Mean nearest-neighbour distance, net spin moment per atom and density across a set of crystals of space group P-62m

Using SIESTA 5.4.2 with WC, the mean nearest-neighbour distance, net spin moment per atom and density were calculated for 6 crystals of space group P-62m, and the results are gathered in the table.

```
crystal,mean nearest-neighbour distance (Å),net moment per atom (μB),density (g/cm³)
Sc3TiO6,1.955,0.1,3.318
Y3TiO6,2.048,0.1,4.034
La3TiO6,2.129,0.1,4.620
La6TiVO12,2.115,0.1,4.647
La3VO6,2.132,0.2,4.672
NbMnSi,2.445,0.2,7.196
```

The density and the mean nearest-neighbour distance tend to rise together, with a higher density generally accompanied by a larger mean nearest-neighbour distance. Not every crystal follows this pattern. Compare La6TiVO12 and La3TiO6, whose density values are 4.647 g/cm³ and 4.620 g/cm³, respectively. Although the density of La6TiVO12 is higher, its mean nearest-neighbour distance (2.115 Å) is smaller than that of La3TiO6 (2.129 Å). The largest mean nearest-neighbour distance in the table belongs to NbMnSi (2.445 Å), and the smallest to Sc3TiO6 (1.955 Å).